### Crystals that contain arsenic: density and mean nearest-neighbour distance

The numbers in this table are calculated, not measured: density and mean nearest-neighbour distance for 12 crystals that contain arsenic, from PET-OMAD-S runs in UPET. The column for mean atomic mass is just taken from the formula, no calculation involved.

| crystal | mean atomic mass (u) | density (g/cm³) | mean nearest-neighbour distance (Å) |
|---|---|---|---|
| B4AsN3 (P3m1) | 20.0 | 4.433 | 1.62 |
| CdAs2O6 (P-31m) | 39.8 | 5.832 | 1.92 |
| Al2GaAs3 (Cmc2_1) | 58.1 | 4.219 | 2.45 |
| Al3GaSbAs3 (R3m) | 62.1 | 4.241 | 2.49 |
| AlInBAs3 (Imm2) | 62.9 | 4.951 | 2.34 |
| Ga3As2P (Pmm2) | 65.0 | 4.951 | 2.40 |
| Nb4AsP3 (Cm) | 67.4 | 7.005 | 2.53 |
| Al3InSb2As2 (Pm) | 73.6 | 4.511 | 2.53 |
| In4AsP3 (Pm) | 78.4 | 4.989 | 2.56 |
| Cd2Sn2AsP3 (Fmm2) | 78.8 | 5.088 | 2.54 |
| GaIn3Sb2As2 (Cm) | 100.9 | 5.618 | 2.63 |
| Al2InBi2As (Cm) | 110.3 | 6.046 | 2.60 |

Of all crystals in the table, GaIn3Sb2As2 has the largest mean nearest-neighbour distance (2.63 Å) and B4AsN3 the smallest mean nearest-neighbour distance (1.62 Å). There is a general tendency for a larger mean nearest-neighbour distance to come with a higher mean atomic mass. Not every pair follows it. For Al2GaAs3 the mean nearest-neighbour distance is 2.45 Å and for AlInBAs3 it is 2.34 Å, but the mean atomic mass of Al2GaAs3 (58.1 u) is lower than that of AlInBAs3 (62.9 u).